Table of density and volume per atom: crystals that contain zirconium

The following 10 crystals that contain zirconium were calculated with PBE in VASP, and the table reports their density and volume per atom. The mean atomic mass requires no calculation beyond the chemical formula of each crystal.

```
crystal,structure,density (g/cm³),mean atomic mass (u),volume per atom (Å³)
ZrNbGe2,P4/mmm,7.1,82,19.3
Zr3H,Cmcm,6.4,69,17.8
CaZr2N3,Cmmm,5.1,44,14.3
Zr3SeS2,P6/mmm,3.8,69,30.7
ZrHf2C3,P-6m2,8.6,81,15.6
ZrTi3C4,I4/mmm,5.4,35,11.0
Zr4HfC3,P-43m,7.3,72,16.4
ZrOs3,P6_3/mmc,17.3,165,15.9
ZrS4,Pm-3m,3.0,44,24.4
ZrOF2,P-3m1,4.7,36,12.7
```

Of all entries, ZrOs3 shows the highest density (17.3 g/cm³). At the other end stands ZrS4, with 3.0 g/cm³. In general, the density rises with the mean atomic mass, though not in every case.

Zr3SeS2 and ZrTi3C4 run counter to this tendency. Zr3SeS2 has the higher mean atomic mass of the two, 69 u against 35 u, but a lower density, 3.8 g/cm³ against 5.4 g/cm³. The lower density of Zr3SeS2 compared with ZrTi3C4, despite its heavier atoms, follows from the volume per atom: 30.7 Å³ for Zr3SeS2 against 11.0 Å³ for ZrTi3C4. As density equals mean atomic mass over volume per atom, this fully explains the result.